# Distance to the site's neighbours and change in volume per atom across a set of point defects in crystals that contain oxygen

Below, distance to the site's neighbours and change in volume per atom for 10 point defects in crystals that contain oxygen. All of it was calculated in SIESTA at the PBE+D3(BJ) level.

\begin{tabular}{lrrrr}
\hline
crystal & crystal structure & defect & mean distance to neighbours (Å) & change in volume (\%) \\
\hline
LiO & P6\_3/mmc & S-doped, cell of 32 atoms & 1.76 & 6.43 \\
Cu2O & Pn-3m & 12.5\% N & 1.80 & -0.66 \\
Zn3CdO4 & R3m & Li-doped, cell of 32 atoms & 2.00 & -0.94 \\
IClO & R-3 & N-doped, cell of 36 atoms & 2.06 & -0.05 \\
Si3SnO8 & Cmmm & Sb-doped, cell of 24 atoms & 2.10 & 9.98 \\
ZnCd3O4 & P-43m & In-doped, cell of 32 atoms & 2.12 & 2.27 \\
Na2O & antifluorite & Li-doped, cell of 48 atoms & 2.27 & -1.24 \\
LaAuO2 & P6\_3/mmc & 25\% Cd & 2.37 & -3.42 \\
ZnO & zinc blende & 25\% Cl & 2.47 & 18.15 \\
Ca3SiO & Imma & 16.7\% In & 2.62 & 0.69 \\
\hline
\end{tabular}

Looking at change in volume per atom, the range runs from -3.42 % for LaAuO2 with 25% Cd up to 18.15 % for ZnO with 25% Cl. Sorting by distance to the site's neighbours does not put the change in volume per atom in any recognisable order.